**Table of crystals of two elements with shear modulus, Poisson's ratio and volume per atom**

The table holds 9 crystals of two elements. It lists their shear modulus, Poisson's ratio and volume per atom. LAMMPS 22 Jul 2025 was used to compute these with Tersoff.

```
crystal    structure  shear modulus (GPa)  Poisson's ratio  volume per atom (Å³)
SiC            I-4m2                137.2             0.22                  10.7
Si11Ge          Pmm2                 52.5             0.27                  20.2
Si11Ge            C2                 52.5             0.27                  20.2
Si7Ge          P-43m                 53.0             0.26                  20.3
Si5Ge3         P-43m                 55.5             0.24                  21.0
SiGe     zinc blende                 57.0             0.23                  21.3
SiGe              Pm                 56.1             0.23                  21.3
SiGe9          I-4m2                 57.8             0.20                  22.3
Si3Ge5          Amm2                 41.9             0.27                  23.0
```

The Poisson's ratio mostly falls as the shear modulus grows. A few crystals may break this pattern. Compare SiC with SiGe9. The shear modulus is higher for SiC, at 137.2 GPa against 57.8 GPa. The Poisson's ratio of SiC, 0.22, is nevertheless higher than that of SiGe9, 0.20. Of all crystals here, SiC has the highest shear modulus. Its value is 137.2 GPa. The lowest shear modulus is that of Si3Ge5, at 41.9 GPa.